**Table of minimum direct gaps: crystals that contain nitrogen**

For 16 crystals that contain nitrogen, minimum direct gaps were calculated with PBE, using ABINIT. The table gives the results. Before these calculations, all structures had been relaxed with PBEsol. The mean atomic mass is not a calculated result. It follows from the formula.

| crystal | mean atomic mass (u) | minimum direct gap (eV) |
|---|---|---|
| Li3N (P6/mmm) | 8.7 | 1.310 |
| LiMgN (Pnma) | 15.1 | 2.377 |
| Si3N4 (P6_3/m) | 20.0 | 4.506 |
| YAlB2N4 (R3m) | 24.2 | 1.967 |
| YAl4GaN6 (Cm) | 29.2 | 3.008 |
| Si3Ge3N8 (Pm) | 29.6 | 3.391 |
| Sc3GaN4 (R-3m) | 32.6 | 1.578 |
| YScAlN3 (P3m1) | 33.8 | 1.483 |
| AlGa2N3 (Immm) | 34.7 | 1.454 |
| AlGa2N3 (Cmc2_1) | 34.7 | 2.701 |
| YSc2InN4 (C2/m) | 43.7 | 1.318 |
| YSc2InN4 (P1) | 43.7 | 0.786 |
| Zr3N4 (I-43d) | 47.1 | 1.690 |
| Ga3InN4 (P3m1) | 47.5 | 0.794 |
| GaInN2 (R3m) | 53.1 | 0.283 |
| BiSbN2O (Cc) | 75.0 | 0.717 |

4.506 eV for Si3N4 is the largest minimum direct gap listed. The smallest is 0.283 eV, for GaInN2. Sorting by mean atomic mass brings out an inverse trend. A higher mean atomic mass generally means a smaller minimum direct gap.

Against the trend, AlGa2N3 (Cmc2_1) has a higher mean atomic mass than Li3N, 34.7 u against 8.7 u, and a minimum direct gap that is larger, 2.701 eV against 1.310 eV. Of the crystals listed, 4 contain indium. For them the minimum direct gap averages 0.795 eV. The remaining crystals average 2.182 eV. Not all of these crystals need be possible to make, and such calculations do not settle it. Some exist only on paper.